Crystals of three elements: volume per atom and density

The table below lists the volume per atom and density of 9 crystals of three elements, as calculated with PBE in CP2K 2026.2. The column of mean atomic masses is derived from the formulas and not from the calculations.

| crystal | volume per atom (Å³) | density (g/cm³) | mean atomic mass (u) |
|---|---|---|---|
| CoNiB2 (Amm2) | 7.93 | 7.285 | 34.81 |
| Ta3WC4 (Cmmm) | 10.86 | 14.809 | 96.84 |
| MgZrO3 (I4/mcm) | 12.87 | 4.220 | 32.71 |
| NiCu8Pt3 (I-4m2) | 13.06 | 12.211 | 96.03 |
| Ga2CoCu (Pmn2_1) | 13.37 | 8.130 | 65.48 |
| MgCu2Si (P6_3/mmc) | 14.49 | 5.141 | 44.87 |
| Ba2PbO4 (I4/mmm) | 18.87 | 6.861 | 77.98 |
| Al4GaP5 (Imm2) | 20.91 | 2.640 | 33.25 |
| TaNbS5 (Pm) | 24.69 | 4.171 | 62.02 |

On the whole, crystals with a higher density have a smaller volume per atom. Consider, as a counterexample, NiCu8Pt3 and CoNiB2. The density is 12.211 g/cm³ for NiCu8Pt3 and 7.285 g/cm³ for CoNiB2, whereas the volume per atom is 13.06 Å³ and 7.93 Å³, so the volume per atom of NiCu8Pt3 is larger despite its higher density. The atoms of NiCu8Pt3 have a mean mass of 96.03 u, compared with 34.81 u for those of CoNiB2. This difference in mass is what makes NiCu8Pt3 denser than CoNiB2, even though each atom of NiCu8Pt3 occupies more volume.